Using VASP with PBEsol, the density of states near the Fermi level, maximum atomic spin moment, degree of spin polarisation near the Fermi level and formation energy were calculated for 10 crystals of three elements, and the results are collected in the table below.

```
crystal            DOS within 0.2 eV of the Fermi level (states/eV per atom)  max. spin moment of an atom (μB)  degree of spin polarisation (%)  formation energy (eV/atom)
Ni3Pd2Pt3 (P4mm)                                                         1.6                              0.76                             45.8                        0.00
Ni2Cu2Ir (I4/mmm)                                                        1.4                              0.50                             48.0                        0.15
Ag2PtIr (P4/mmm)                                                         1.2                              0.24                              2.6                        0.33
LaRu3Pb2 (P6/mmm)                                                        1.1                              0.21                             12.7                        0.24
FeCo2Pt3 (P4/mmm)                                                        1.0                              2.83                             59.9                       -0.11
Al2Co3Cu3 (Amm2)                                                         0.9                              0.87                             49.7                       -0.18
VBiSe4 (Cmmm)                                                            0.7                              1.06                             39.4                       -0.21
MnFe4Pd5 (P2/m)                                                          0.7                              3.62                             58.8                       -0.03
CrCdSi (C2)                                                              0.7                              0.73                             13.2                        0.20
GdYP2 (R-3m)                                                             0.1                              6.79                             16.8                       -1.66
```

The formation energy and the maximum atomic spin moment tend to move in opposite directions, so a higher formation energy usually comes with a smaller maximum atomic spin moment. MnFe4Pd5 and Al2Co3Cu3 go against this tendency. MnFe4Pd5 has the higher formation energy of the two (-0.03 eV/atom against -0.18 eV/atom), but its maximum atomic spin moment (3.62 μB) is larger than that of Al2Co3Cu3 (0.87 μB). The maximum atomic spin moment ranges from 0.21 μB for LaRu3Pb2 up to 6.79 μB for GdYP2.